Table of surface energy, minimum direct gap and ionisation energy for films that contain indium

This entry collects surface energy, minimum direct gap and ionisation energy for 14 films that contain indium. The values come from PBE calculations carried out in GPAW.

```
crystal           crystal structure    film  surface energy (J/m²)  minimum direct gap (eV)  ionisation energy (eV)
AlGaInP3(11-20)                P3m1   4.0 Å                   0.59                    2.146                   5.627
GaInS3(010)                      Cm   5.8 Å                   0.37                    1.954                   6.234
In2AsP(001)                   P2_13   3.7 Å                   0.25                    1.952                   5.406
LiInTe2(11-20)                 P3m1   6.9 Å                   0.21                    1.253                   5.425
AlIn4P5(100)                    I-4   9.3 Å                   0.86                    1.150                   4.401
Ga2InAs3(100)                 I-4m2   8.3 Å                   0.51                    0.892                   4.884
In2S3(10-11)                   R-3c  11.0 Å                   0.30                    0.889                   6.322
In4SeS5(100)                     C2   4.9 Å                   0.31                    0.876                   6.156
AlIn2As2P(11-20)               P3m1   6.3 Å                   0.59                    0.766                   5.174
Sc2Al2InN5(110)                C2/m  11.7 Å                   1.95                    0.683                   3.490
GaIn5As6(010)                    Cm  13.0 Å                   0.46                    0.487                   4.822
Al2In2BP5(010)                   Cm   5.8 Å                   0.70                    0.466                   5.329
SrIn2As2(11-20)            P6_3/mmc   8.6 Å                   0.61                    0.225                   3.620
InCuO2(11-20)                  R-3m   8.4 Å                   0.84                    0.217                   4.594
```

On the whole, the ionisation energy tends to be lower where the surface energy is higher. GaInS3(010) and In2AsP(001) run against this trend. The surface energy of GaInS3(010) is higher (0.37 J/m² versus 0.25 J/m²), while its ionisation energy is higher (6.234 eV versus 5.406 eV). Averaged over the 3 crystals that contain sulfur, the ionisation energy is 6.237 eV, compared with 4.797 eV for the others. The ionisation energy ranges from 3.490 eV for Sc2Al2InN5(110) to 6.322 eV for In2S3(10-11).